The table covers 10 germanium interstitials. Their density of states near the Fermi level and defect formation energy were not measured but calculated, using r2SCAN as implemented in VASP 6.6.1.

| crystal | crystal structure | defect | DOS within 0.4 eV of the Fermi level (states/eV per atom) | defect formation energy (eV) |
|---|---|---|---|---|
| Zr5TaGe4 | P4/m | Ge interstitial, cell of 31 atoms | 0.5 | 0.3 |
| Ge | Pm-3m | Ge interstitial, cell of 33 atoms | 0.4 | 1.0 |
| Th2SiGe | Pmc2_1 | Ge interstitial, cell of 33 atoms | 0.6 | 2.0 |
| Si3Ge7C4 | R3m | Ge interstitial, cell of 43 atoms | 0.2 | 2.3 |
| Si4GeC2 | R3m | Ge interstitial, cell of 43 atoms | 0.1 | 2.8 |
| Si8Ge5Sn | R3m | Ge interstitial, cell of 43 atoms | 0.1 | 3.3 |
| SiGe2Sn | Pmn2_1 | Ge interstitial, cell of 33 atoms | 0.2 | 3.8 |
| Pt2SiGe | Pmc2_1 | Ge interstitial, cell of 33 atoms | 0.3 | 4.1 |
| Si4GeC3 | Amm2 | Ge interstitial, cell of 49 atoms | 0.1 | 4.9 |
| Si6GeC5 | Pmm2 | Ge interstitial, cell of 49 atoms | 0.1 | 5.9 |

Averaged over the 4 crystals that contain carbon, the density of states near the Fermi level was 0.1 states/eV per atom. For the remaining crystals the mean was 0.3 states/eV per atom. A higher density of states near the Fermi level tended to go with a lower defect formation energy in this table. An example that did not follow was the Ge interstitial in Pt2SiGe against the Ge interstitial in Si4GeC2. The density of states near the Fermi level was 0.3 states/eV per atom for the Ge interstitial in Pt2SiGe and 0.1 states/eV per atom for the Ge interstitial in Si4GeC2, yet the defect formation energy of the Ge interstitial in Pt2SiGe (4.1 eV) was higher than that of the Ge interstitial in Si4GeC2 (2.8 eV). All defects were treated as neutral. Their energies refer to atoms exchanged with the pure elements.